## Table of crystals that contain titanium with minimum direct gaps

This table holds minimum direct gaps of 10 crystals that contain titanium. None of it is measured. I calculated everything with PBE in Quantum ESPRESSO. All structures had been relaxed with LDA first. The mean atomic mass is not a calculated result. It follows from the formula.

| crystal | minimum direct gap (eV) | mean atomic mass (u) |
|---|---|---|
| CaTi2PbO6 (I-42m) | 1.886 | 43.90 |
| PbTiO3 (P4mm) | 1.928 | 60.61 |
| TiO2 (P4_2/mnm) | 1.930 | 26.62 |
| BaCaTi2O6 (I-42m) | 2.145 | 36.91 |
| TiSnPb2O6 (P4mm) | 2.380 | 67.70 |
| NaTi2BiO6 (P4mm) | 2.510 | 42.37 |
| Ba2HfTiO6 (P4/mmm) | 2.543 | 59.70 |
| CaTiO3 (P4mm) | 2.864 | 27.19 |
| SrTiSnPbO6 (I-4) | 3.019 | 55.74 |
| TiO2 (Fd-3m) | 3.438 | 26.62 |

TiO2 (Fd-3m) has the largest minimum direct gap in the table, 3.438 eV. CaTi2PbO6 has the smallest, 1.886 eV. Sorting by mean atomic mass gives no clear order in the minimum direct gap.